### Computed electron affinity, mean nearest-neighbour distance, ionisation energy and minimum direct gap of films with (10-10) faces

Collected below are the electron affinity, mean nearest-neighbour distance, ionisation energy and minimum direct gap of 6 films with (10-10) faces, obtained from PW91 calculations carried out with SIESTA 5.4.2.

| crystal | crystal structure | film | electron affinity (eV) | mean nearest-neighbour distance (Å) | ionisation energy (eV) | minimum direct gap (eV) |
|---|---|---|---|---|---|---|
| BaNaP(10-10) | P-62m | 13.6 Å | 0.9 | 3.065 | 1.716 | 0.838 |
| Zn3TeS2(10-10) | – | 10 Å, Te at the surface | 3.3 | 2.382 | 4.236 | 0.887 |
| KAgBr2(10-10) | P-3m1 | 11.0 Å | 3.2 | 2.981 | 5.492 | 2.416 |
| ZnO(10-10) | wurtzite | 8.5 Å | 4.7 | 1.933 | 5.956 | 1.240 |
| ZnS(10-10) | – | 10 Å, S at the surface | 3.6 | 2.302 | 6.073 | 2.488 |
| Rb2SnF6(10-10) | P-3m1 | 10.7 Å | 2.4 | 2.225 | 7.288 | 4.909 |

Of the crystals listed, Rb2SnF6(10-10) has the largest minimum direct gap, at 4.909 eV, and BaNaP(10-10) the smallest, at 0.838 eV. Where the minimum direct gap is larger, the ionisation energy is usually higher too. Counter to this trend, the minimum direct gap of KAgBr2(10-10) (2.416 eV) is larger than that of ZnO(10-10) (1.240 eV), and yet the ionisation energy of KAgBr2(10-10) (5.492 eV) is lower than that of ZnO(10-10) (5.956 eV).